The table below lists the minimum direct gap and effective electron mass of 14 crystals of space group R-3m, all calculated with PBE in VASP.

```json
[
  {"crystal": "HfTiO4", "minimum direct gap (eV)": 1.8, "electron mass (mₑ)": 1.060},
  {"crystal": "NaLiP2F12", "minimum direct gap (eV)": 7.1, "electron mass (mₑ)": 0.735},
  {"crystal": "Cs2CdSe2O6", "minimum direct gap (eV)": 3.5, "electron mass (mₑ)": 0.600},
  {"crystal": "Si4BiSb3O14", "minimum direct gap (eV)": 2.5, "electron mass (mₑ)": 0.389},
  {"crystal": "YSc2Ga2N5", "minimum direct gap (eV)": 1.6, "electron mass (mₑ)": 0.420},
  {"crystal": "BaNb2P2O11", "minimum direct gap (eV)": 2.1, "electron mass (mₑ)": 0.756},
  {"crystal": "YbZnS2", "minimum direct gap (eV)": 2.4, "electron mass (mₑ)": 0.321},
  {"crystal": "Na4PdPtF12", "minimum direct gap (eV)": 1.6, "electron mass (mₑ)": 2.629},
  {"crystal": "RbKSn2O3", "minimum direct gap (eV)": 1.3, "electron mass (mₑ)": 0.327},
  {"crystal": "BeAu4O6", "minimum direct gap (eV)": 0.5, "electron mass (mₑ)": 1.098},
  {"crystal": "HfSn3O8", "minimum direct gap (eV)": 2.0, "electron mass (mₑ)": 0.358},
  {"crystal": "RbLuO2", "minimum direct gap (eV)": 3.3, "electron mass (mₑ)": 0.365},
  {"crystal": "NaLiSb2F12", "minimum direct gap (eV)": 4.7, "electron mass (mₑ)": 0.975},
  {"crystal": "ScGa6InN8", "minimum direct gap (eV)": 0.9, "electron mass (mₑ)": 0.248}
]
```

NaLiP2F12 has the largest minimum direct gap in the table at 7.1 eV, and BeAu4O6 the smallest at 0.5 eV. Minimum direct gap and effective electron mass don't follow each other in any obvious way here. Averaged over the 3 crystals that contain sodium, the minimum direct gap is 4.5 eV. For the rest it is 2.0 eV.